### A table of gap between filled and empty levels and maximum atomic spin moment for point defects in crystals that contain oxygen

Below are calculated values of the gap between filled and empty levels and maximum atomic spin moment for 17 point defects in crystals that contain oxygen, obtained with HSE06 in the unnamed plane-wave code. All structures were relaxed with LDA before these calculations.

| crystal | crystal structure | defect | gap between filled and empty levels (eV) | max. spin moment of an atom (μB) |
|---|---|---|---|---|
| BaTiO3 | Amm2 | Ti vacancy, +2.4% biaxial strain in the (001) plane, cell of 29 atoms | 0.0 | 0.50 |
| La3LuO6 | Cm | La vacancy (site 3 of 3), cell of 29 atoms | 0.9 | 0.48 |
| Ba2ZrTiO6 | P4mm | Ti vacancy, cell of 39 atoms | 0.2 | 0.59 |
| Ba2TiSnO6 | Fm-3m | Sn vacancy, cell of 39 atoms | 0.0 | 0.44 |
| ZrTi3O8 | Cmmm | Zr vacancy, cell of 47 atoms | 0.1 | 0.49 |
| La3YO6 | Cm | La vacancy (site 2 of 3), cell of 29 atoms | 0.1 | 0.74 |
| Al3GaO6 | R3 | Al vacancy (site 3 of 3), cell of 39 atoms | 0.3 | 0.53 |
| HfMnO3 | R3c | O vacancy, cell of 39 atoms | 2.2 | 4.06 |
| BaSrTiSnO6 | Pmm2 | O vacancy (next to 1 Ti), cell of 29 atoms | 1.0 | 0.55 |
| ScZnInO4 | R3m | Sc vacancy, cell of 27 atoms | 0.1 | 0.36 |
| KCoO2 | P4/nmm | Pb-doped, cell of 32 atoms | 1.5 | 2.77 |
| La2O3 | C2/m | N-doped, −2.4% biaxial strain in the (10-10) plane, cell of 40 atoms | 2.1 | 0.69 |
| Ti2NbVO8 | Cm | Pb-doped, cell of 36 atoms | 1.4 | 1.29 |
| CrAuO2 | C2/m | Cr-on-Au antisite, cell of 32 atoms | 0.8 | 3.14 |
| ZrTi2Pb3O9 | Cm | Cl-doped, cell of 30 atoms | 0.0 | 0.27 |
| YScAl2O6 | R3 | Hg-doped, cell of 40 atoms | 0.0 | 0.16 |
| AlInO3 | R3c | Al vacancy, cell of 39 atoms | 0.3 | 0.51 |

The mean gap between filled and empty levels is 0.1 eV among the 3 crystals that contain zirconium and 0.8 eV among those that do not. On the whole, crystals with a larger maximum atomic spin moment also tend to have a larger gap between filled and empty levels, although the trend is not without exceptions. The La vacancy in La3YO6 and the La vacancy in La3LuO6 go against this tendency: with a maximum atomic spin moment of 0.74 μB, the La vacancy in La3YO6 exceeds the La vacancy in La3LuO6 (0.48 μB) in this respect, yet its gap between filled and empty levels, 0.1 eV, is smaller than that of the La vacancy in La3LuO6, 0.9 eV.